## Films with (110) faces that contain iridium and their surface energy and density of states near the Fermi level

GPAW calculations with PBE supplied the surface energy and density of states near the Fermi level of the 10 films with (110) faces that contain iridium tabulated below.

| crystal | crystal structure | film | surface energy (J/m²) | DOS within 0.2 eV of the Fermi level (states/eV per atom) |
|---|---|---|---|---|
| IrRu(110) | P4/mmm | 3.8 Å | 3.0 | 1.90 |
| PdIr(110) | P4/mmm | 3.9 Å | 2.0 | 1.81 |
| RhIr(110) | Pmmm | 4.4 Å | 2.2 | 1.68 |
| NiIr(110) | P4/mmm | 15.1 Å | 2.6 | 1.48 |
| Co2NiIr(110) | Pmmm | 4.2 Å | 2.0 | 1.46 |
| AgIrRu2(110) | Pmmm | 4.5 Å | 1.7 | 1.32 |
| Ir(110) | fcc | 8.2 Å | 2.9 | 1.23 |
| Co3Ir(110) | Cmc2_1 | 13.1 Å | 2.7 | 1.17 |
| IrMo(110) | Pmma | 5.9 Å | 3.1 | 1.06 |
| IrTe2(110) | C2/m | 9.3 Å | 0.9 | 0.55 |

Sorting the table by surface energy does not bring the densities of states near the Fermi level into any clear order. Between IrTe2(110), at 0.55 states/eV per atom, and IrRu(110), at 1.90 states/eV per atom, lie all other densities of states near the Fermi level of the table.